Each row gives lattice parameter c and mean nearest-neighbour distance for one of 14 crystals of space group Cmmm. The numbers were calculated with PBE+D3(BJ), using the unnamed plane-wave code.

| crystal | c (Å) | mean nearest-neighbour distance (Å) |
|---|---|---|
| SnBr2F2 | 4.236 | 2.26 |
| HfBr2F2 | 4.153 | 2.25 |
| AuBiBr4 | 4.128 | 2.81 |
| AuBiCl4 | 4.009 | 2.68 |
| TiBr2F2 | 3.902 | 2.13 |
| AuBiF4 | 3.767 | 2.30 |
| ScAuF4 | 3.193 | 2.09 |
| AuBiH4 | 3.165 | 1.86 |
| Ga2CdBi2 | 3.078 | 2.90 |
| Ga2CdPb2 | 3.072 | 2.92 |
| CuBiH4 | 3.036 | 1.77 |
| Ga2CdSb2 | 2.947 | 2.90 |
| AlAuF4 | 2.837 | 1.92 |
| Ga2CdAs2 | 2.708 | 2.67 |

The table shows no clear link between mean nearest-neighbour distance and lattice parameter c. Along AuBiF4 2.30 Å, AuBiCl4 2.68 Å, AuBiBr4 2.81 Å, every step down the group gives a higher value of mean nearest-neighbour distance. The largest mean nearest-neighbour distance in the table belongs to Ga2CdPb2, at 2.92 Å. The smallest belongs to CuBiH4, at 1.77 Å.